### Computed band gap and electron affinity of selected films with (11-20) faces

The table below gives the band gap and electron affinity of 15 films with (11-20) faces, all calculated with PBE in Quantum ESPRESSO 7.5. All structures used here had first been relaxed with PBEsol.

```
crystal,crystal structure,film,band gap (eV),electron affinity (eV)
Al2SbAs(11-20),R3m,8.4 Å,0.847,4.21
Cd2TeSe(11-20),P3m1,13.3 Å,1.165,4.20
AgBiPI(11-20),R3m,8.1 Å,0.737,4.14
Zr2AuIrSn2(11-20),R3m,4.5 Å,0.160,3.94
AlAs(11-20),wurtzite,10.0 Å,1.546,3.91
CuCl(11-20),wurtzite,7.4 Å,1.400,3.89
SiGe2Sn(11-20),R3m,"6.2 Å, H-capped",1.278,3.41
Si5Sn(11-20),P3m1,"4.0 Å, H-capped",2.068,3.01
NaBiS2(11-20),R-3m,8.1 Å,1.830,2.94
Ca4Sb2Se(11-20),P-6m2,12.4 Å,0.877,2.74
BN(11-20),wurtzite,5.1 Å,3.939,2.63
MgO(11-20),P6_3/mmc,5.2 Å,3.023,2.31
Na4H2ICl(11-20),–,"7 Å, I at the surface",3.322,1.99
LaYO3(11-20),P3m1,5.7 Å,2.439,1.39
Na4H2ClF(11-20),–,"7 Å, F at the surface",2.880,1.13
```

The electron affinity is largest for Al2SbAs(11-20) and smallest for Na4H2ClF(11-20), the two values being 4.21 eV and 1.13 eV. A larger band gap generally goes with a smaller electron affinity in this table, with some exceptions. Compared with Ca4Sb2Se(11-20), AlAs(11-20) has the larger band gap (1.546 eV against 0.877 eV) and yet the larger electron affinity (3.91 eV against 2.74 eV). Among the entries, 3 crystals contain sodium. Their mean electron affinity is 2.02 eV, while that of the others is 3.31 eV.